We calculated the volume per atom and density of states near the Fermi level of 15 crystals that contain platinum with PBEsol in GPAW and give the results in the table.

| crystal | volume per atom (Å³) | DOS within 0.2 eV of the Fermi level (states/eV per atom) |
|---|---|---|
| CoNiPtRu (Pmmm) | 12.41 | 1.60 |
| Ni2PdPt (Pmm2) | 12.78 | 1.71 |
| CuPt (CsCl type) | 13.25 | 1.05 |
| CuPt (WC type) | 13.51 | 0.41 |
| PdPtIrSi3 (P4mm) | 13.77 | 0.58 |
| PtMoSi (I4mm) | 14.17 | 0.89 |
| Pd5Pt3 (R-3m) | 14.73 | 2.02 |
| Pt3Ir (P4/mmm) | 14.80 | 1.63 |
| CoPd2PtGe4 (Pm) | 15.08 | 0.32 |
| Ta4PtSnC4 (P3m1) | 15.56 | 0.60 |
| Al5Pt (P4/mmm) | 15.65 | 0.38 |
| Zn3Pt3Sn2 (Pm) | 16.83 | 0.32 |
| ZrPtGe2 (Pmc2_1) | 17.53 | 0.49 |
| PtGe (P-6m2) | 18.21 | 0.20 |
| Cd2Pt (antifluorite) | 21.02 | 0.31 |

The density of states near the Fermi level and the volume per atom tend to run against each other. A higher density of states near the Fermi level usually comes with a smaller volume per atom. Pd5Pt3 and CuPt (CsCl type) go the other way. Although the density of states near the Fermi level of Pd5Pt3 is higher (2.02 states/eV per atom versus 1.05 states/eV per atom), its volume per atom of 14.73 Å³ is larger than the 13.25 Å³ found for CuPt (CsCl type). Whether every crystal listed here can actually be made is not something these calculations tell us. Some are known only on paper.